Calculated work function and density of states near the Fermi level of films that contain oxygen

For 8 films that contain oxygen, the work function and density of states near the Fermi level listed here were obtained from calculations with PBEsol, carried out in GPAW 26.7.0. Before these calculations, the structures were relaxed with a different method, r2SCAN.

```
crystal        crystal structure    film  work function (eV)  DOS within 0.2 eV of the Fermi level (states/eV per atom)
AlWO4(010)                P2_1/c   6.8 Å                 4.7                                                       0.39
Ag2O(11-20)            CdI2 type   6.2 Å                 5.0                                                       0.76
Ti2NbWO8(001)               Immm   6.8 Å                 4.7                                                       0.92
Ti6NO2(11-20)              P-31m   7.7 Å                 3.4                                                       1.33
ScWO4(010)                  Cmmm  10.4 Å                 4.4                                                       0.49
VO2(110)                P4_2/mnm   6.4 Å                 5.4                                                       0.41
RuO2(110)                 rutile   6.3 Å                 5.7                                                       0.79
IrO2(101)                 rutile  12.9 Å                 5.4                                                       0.55
```

The values of the density of states near the Fermi level and those of the work function vary independently of one another, as far as this table shows. At the upper end of the range in density of states near the Fermi level stands Ti6NO2(11-20), with 1.33 states/eV per atom. At the lower end stands AlWO4(010), with 0.39 states/eV per atom.